The elastic constant C44, elastic constant C11 and shear modulus of crystals that contain magnesium

For this report I calculated the elastic constant C44, elastic constant C11 and shear modulus of 7 crystals that contain magnesium, using PET-OMat-S in UPET, and the results are gathered in the table below.

| crystal | structure | C44 (GPa) | C11 (GPa) | shear modulus (GPa) |
|---|---|---|---|---|
| Na3YMgSe4 | P-43m | 6 | 47.92 | 6.79 |
| MgHgS2 | P3m1 | 17 | 78.43 | 18.15 |
| Li2MgBi | P4/mmm | 21 | 69.09 | 23.73 |
| Mg3SeS2 | I-4m2 | 25 | 79.42 | 17.44 |
| Li2Mg4NiPt | R-3m | 27 | 113.25 | 31.49 |
| LaMgBN | P4/nmm | 39 | 139.95 | 45.53 |
| MgGeN2 | R3m | 56 | 239.14 | 69.96 |

There is a general tendency for the elastic constant C44 to be higher where the shear modulus is higher. One exception concerns MgHgS2 and Mg3SeS2. The shear modulus is higher for MgHgS2 (18.15 GPa) than for Mg3SeS2 (17.44 GPa), while the elastic constant C44 of MgHgS2, at 17 GPa, is lower than that of Mg3SeS2, at 25 GPa. The shear modulus ranges from 6.79 GPa for Na3YMgSe4 up to 69.96 GPa for MgGeN2.